This log entry collects the minimum direct gaps of 9 crystals of four elements, calculated at the M08-HX level in VASP 6.6.1. For the structures, a prior r2SCAN relaxation was used. Mean atomic mass comes from the chemical formula, not from the calculations.

| crystal | structure | minimum direct gap (eV) | mean atomic mass (u) |
|---|---|---|---|
| Zn4Te2SeS | P3m1 | 3.95 | 78 |
| CuSeCN | P6_3mc | 5.11 | 42 |
| CuCNO | P6_3mc | 6.49 | 26 |
| Ga4SbAs2P | R3m | 2.94 | 73 |
| In2CdGeAs4 | I-42m | 2.74 | 89 |
| CuCSN | P6_3mc | 5.71 | 30 |
| In4SbAs2P | R3m | 2.06 | 95 |
| Cd4Te2SeS | P3m1 | 3.17 | 102 |
| Al4SbAs2P | R3m | 3.61 | 51 |

Set side by side, minimum direct gap and mean atomic mass mostly run against each other, a larger minimum direct gap going with a lower mean atomic mass. An exception is Cd4Te2SeS against In2CdGeAs4. Its minimum direct gap is larger (3.17 eV against 2.74 eV), yet its mean atomic mass is higher (102 u against 89 u). The largest minimum direct gap in the table belongs to CuCNO (6.49 eV), the smallest minimum direct gap to In4SbAs2P (2.06 eV).